## Crystals of space group I-4: mean nearest-neighbour distance, formation energy and density

Listed below are mean nearest-neighbour distance, formation energy and density of 10 crystals of space group I-4. All values were calculated with PET-OMAD-S using UPET 0.3.1. Not all of these crystals are necessarily possible to make, which these calculations cannot show, and some exist only on paper.

```
crystal,mean nearest-neighbour distance (Å),formation energy (eV/atom),density (g/cm³)
Zn2SiSnBi4,2.72,0.1751,7.22
HfZnCu2Se4,2.42,-0.5784,6.37
AlInHgTe4,2.69,-0.2983,6.18
AlInCu2Te4,2.60,-0.2433,5.71
Zn2SiSnSb4,2.63,0.0165,5.48
AlGaCdTe4,2.66,-0.3597,5.41
Zn2SiSnAs4,2.43,-0.1529,5.17
AlGaIn2As4,2.50,-0.2799,5.12
HfSi5N8,1.76,-1.1445,4.87
ScAlCuAgS4,2.32,-0.9696,3.79
```

A larger mean nearest-neighbour distance tends to go with a higher density, though not without exceptions. AlGaCdTe4 and HfZnCu2Se4 go against this tendency. The mean nearest-neighbour distance of AlGaCdTe4 is 2.66 Å and that of HfZnCu2Se4 is 2.42 Å, but the density of AlGaCdTe4, 5.41 g/cm³, is lower than that of HfZnCu2Se4, 6.37 g/cm³. At the ends of the mean nearest-neighbour distance range stand HfSi5N8, with 1.76 Å, and Zn2SiSnBi4, with 2.72 Å. In the series Zn2SiSnAs4 2.43 Å, Zn2SiSnSb4 2.63 Å, Zn2SiSnBi4 2.72 Å, one element moves down its group and the mean nearest-neighbour distance rises each time.